## Calculated surface energy and mean nearest-neighbour distance of films with (11-20) faces that contain germanium

Below are the surface energy and mean nearest-neighbour distance of 12 films with (11-20) faces that contain germanium, obtained from PET-OMat-S calculations in UPET.

```
crystal           crystal structure    film  surface energy (J/m²)  mean nearest-neighbour distance (Å)
Si2GeSnC2(11-20)               P3m1   6.9 Å                    0.9                                 1.98
TaGe2Sb(11-20)                  R3m   7.3 Å                    0.6                                 2.66
Si3Ge2C(11-20)                 P3m1   9.1 Å                    0.5                                 2.15
NiPdGe(11-20)                  P3m1   8.1 Å                    1.0                                 2.42
LuAuGe(11-20)                P6_3mc   8.9 Å                    1.2                                 2.68
Si4GeC(11-20)                  P3m1   7.2 Å                    0.8                                 2.12
Si3GeSnC3(11-20)               P3m1   6.7 Å                    1.0                                 1.94
CaSiGe(11-20)                   R3m   3.9 Å                    0.8                                 2.56
SiGe2Pb(11-20)                  R3m   8.5 Å                    0.5                                 2.51
BaGeF6(11-20)                  R-3m  11.2 Å                    0.2                                 1.96
K2Ge2CS(11-20)                 P3m1   7.0 Å                   -0.3                                 2.44
Ge4SnC(11-20)                  P3m1   3.9 Å                    0.3                                 2.24
```

At the top of the mean nearest-neighbour distance scale stands LuAuGe(11-20) with 2.68 Å, at the bottom Si3GeSnC3(11-20) with 1.94 Å. Between the mean nearest-neighbour distance and the surface energy of these crystals there is no clear connection. The mean nearest-neighbour distance is 1.98 Å for Si2GeSnC2(11-20) and 1.96 Å for BaGeF6(11-20), nearly equal, whereas the surface energy is clearly different at 0.9 J/m² and 0.2 J/m² respectively.